**Crystals that contain oxygen: band gaps**

Take 8 crystals that contain oxygen. Their band gaps were worked out with PBEsol in GPAW, and that is what the table shows. We didn't calculate the mean atomic mass. You can read it off the chemical formula.

| crystal | band gap (eV) | mean atomic mass (u) |
|---|---|---|
| Sn6O (P-31m) | 0.00 | 104.04 |
| LaYTe2O2 (Aea2) | 0.00 | 85.84 |
| SrLa2Hf3O9 (P-3m1) | 0.00 | 69.66 |
| Ba2LaNbO6 (Pmm2) | 2.52 | 60.25 |
| BaRuO3 (P6_3/mmc) | 0.00 | 57.28 |
| LaMg2TaO6 (C2/m) | 3.10 | 46.45 |
| Sr2MgTeO6 (C2/m) | 2.64 | 42.31 |
| Y2Mn2O7 (Fd-3m) | 1.18 | 36.33 |

If you sort by mean atomic mass, the band gaps tend to drop as you go, so a higher mean atomic mass mostly goes with a smaller band gap. The tendency does not hold for every pair. LaMg2TaO6 has the higher mean atomic mass (46.45 u against 36.33 u for Y2Mn2O7), yet its band gap of 3.10 eV is larger than that of Y2Mn2O7, at 1.18 eV.

These calculations don't tell us whether all of these crystals can actually be made, and some of them exist only on paper.